Elastic constant C11 and bulk modulus of crystals of space group P6_3/mmc

The elastic constant C11 and bulk modulus below were calculated for 7 crystals of space group P6_3/mmc with PET-OMat-S, using UPET 0.3.1. The mean atomic mass follows from the formula alone and was not calculated.

```
crystal,mean atomic mass (u),C11 (GPa),bulk modulus (GPa)
Nb2AlC,56,279.04,161.2
Li3Sb,36,71.74,28.0
NiIrSi,93,364.25,247.7
Nb2Co3Ni,70,336.49,195.0
Al3Rh,46,218.67,130.6
AlMo3C2,56,325.57,210.1
GaGeN2,43,180.86,131.0
```

Elastic constant C11 and mean atomic mass mostly rise together: a higher elastic constant C11 usually means a higher mean atomic mass. NiIrSi has the highest elastic constant C11 in the table, 364.25 GPa, and Li3Sb the lowest elastic constant C11, 71.74 GPa.